Crystals that contain cadmium: calculated formation energy and volume per atom

The table below lists the formation energy and volume per atom of 11 crystals that contain cadmium, calculated with PET-OMAD-S in UPET 0.3.1.

```
crystal        structure  formation energy (eV/atom)  volume per atom (Å³)
ZnCdHg2Te4            Cm                       −0.25                32.788
CdPb3Te4            Imma                       −0.33                31.855
In2CdSnAs3P           Cm                       −0.13                27.374
Cd8TeSe3S4            Pm                       −0.56                27.061
Sc4Zn4Cd2PdPt         Cm                       −0.52                17.311
Li2CdAg            F-43m                       −0.23                16.933
CdAs           NiAs type                        0.16                22.073
Cd2PbSe3            P3m1                       −0.46                31.218
Mg2ZnCd3S6          P2/m                       −0.83                18.476
Mg5CdS6             C2/m                       −1.33                17.820
Mg3Cd5Si4          P-43m                        0.04                21.074
```

The highest formation energy in the table belongs to CdAs, at 0.16 eV/atom, and the lowest to Mg5CdS6, at −1.33 eV/atom. There is no obvious connection between the formation energy and the volume per atom of these crystals. For the 3 entries that contain sulfur, the mean formation energy comes to −0.91 eV/atom. For all other entries it is −0.21 eV/atom.